**Computed formation energy and volume per atom for crystals of four elements**

Calculated formation energy and volume per atom (method WC, code ABINIT) are tabulated for 10 crystals of four elements.

```
crystal     structure  formation energy (eV/atom)  volume per atom (Å³)
SrHfSb2Te2       P4mm                      -0.772                27.675
SrHfSb2Se2       P4mm                      -0.959                25.059
AlGa2SbAs2       P3m1                      -0.227                24.831
AlGa2As2P        P3m1                      -0.401                21.911
LiInPtSn        F-43m                      -0.476                17.965
LiCdPtSn        F-43m                      -0.512                17.323
LiAlPtSn        F-43m                      -0.565                16.157
LiZrAlPd        F-43m                      -0.650                15.706
LiHfAlPd        F-43m                      -0.618                15.430
LiTiAlPd        F-43m                      -0.594                14.190
```

AlGa2SbAs2 has the highest formation energy in the table (-0.227 eV/atom), and SrHfSb2Se2 has the lowest formation energy (-0.959 eV/atom). Sorting by volume per atom leaves the formation energy without a recognizable pattern. LiTiAlPd -0.594 eV/atom, LiZrAlPd -0.650 eV/atom, LiHfAlPd -0.618 eV/atom: with one element moving down its group, the formation energy goes up at some steps and down at others.